What follows is a table of gap between filled and empty levels, maximum atomic spin moment and change in volume per atom for 9 point defects in crystals that contain niobium, all of it calculated with r2SCAN+D3(BJ)-ATM in the unnamed code.

| crystal | crystal structure | defect | gap between filled and empty levels (eV) | max. spin moment of an atom (μB) | change in volume (%) |
|---|---|---|---|---|---|
| Mg3Nb6O11 | P-3m1 | Mo-doped, cell of 40 atoms | 0.19 | 0.58 | -0.460 |
| NbPS4 | I-4 | Mo-doped, cell of 48 atoms | 0.00 | 0.55 | -0.450 |
| NbAlO4 | C2/m | Sn-doped, cell of 36 atoms | 0.33 | 0.34 | 3.198 |
| LiNbO3 | R3c | Hf-doped, cell of 40 atoms | 0.00 | 0.26 | 3.180 |
| Nb2O5 | C2/c | Ge-doped, cell of 28 atoms | 0.85 | 0.74 | -1.820 |
| KNbO3 | Amm2 | N-doped, cell of 40 atoms | 0.84 | 0.67 | 0.616 |
| HfNb3O6 | R-3 | La-doped, cell of 40 atoms | 0.16 | 0.12 | 2.741 |
| K2TaNbO6 | P4/mmm | Ru-doped, cell of 40 atoms | 0.83 | 1.49 | -0.984 |
| NbInO4 | P2/c | Cd-doped, cell of 24 atoms | 0.00 | 0.16 | 1.328 |

For N-doped KNbO3 and Ru-doped K2TaNbO6, the gaps between filled and empty levels of 0.84 eV and 0.83 eV are practically the same, while the maximum atomic spin moments of 0.67 μB and 1.49 μB differ clearly. I see a general tendency for the maximum atomic spin moment to be larger when the gap between filled and empty levels is larger. It is a tendency, not a law. La-doped HfNb3O6 and Mo-doped NbPS4 break the pattern. With 0.16 eV, La-doped HfNb3O6 has the larger gap between filled and empty levels (against 0.00 eV for Mo-doped NbPS4), while its maximum atomic spin moment of 0.12 μB is smaller than the 0.55 μB of Mo-doped NbPS4.